Computed mean nearest-neighbour distance and band gap of films with (0001) faces

For 11 films with (0001) faces, the table gives the mean nearest-neighbour distance and band gap calculated with PBE+D3(BJ) in CP2K.

```
crystal	crystal structure	film	mean nearest-neighbour distance (Å)	band gap (eV)
SiO2(0001)	P3_221	5.5 Å	1.58	3.69
GeO2(0001)	P3_121	9.6 Å	1.75	3.49
Ge3N4(0001)	P6_3/m	4.7 Å	1.81	0.32
In2O3(0001)	R-3c	7.3 Å	2.10	1.49
Ge2Sn2Cl(0001)	–	14 Å, H-capped, Cl at the surface	2.47	0.00
Ge2Sn2Br(0001)	–	14 Å, H-capped, Br at the surface	2.53	0.00
LaAl3(0001)	–	9 Å, Al at the surface	2.86	0.00
Te(0001)	P3_121	13.9 Å	2.92	0.00
La2Al3In3(0001)	–	9 Å, In at the surface	2.96	0.00
BaSn3(0001)	P6_3/mmc	8.1 Å	3.25	0.00
Rb(0001)	–	8 Å, Rb at the surface	4.67	0.00
```

The largest mean nearest-neighbour distance in the table belongs to Rb(0001) (4.67 Å), the smallest to SiO2(0001) (1.58 Å). In most cases, the crystals whose band gap is larger have a smaller mean nearest-neighbour distance. In2O3(0001) and Ge3N4(0001) go against this tendency. The band gap of In2O3(0001) is larger (1.49 eV against 0.32 eV), but its mean nearest-neighbour distance is larger (2.10 Å against 1.81 Å).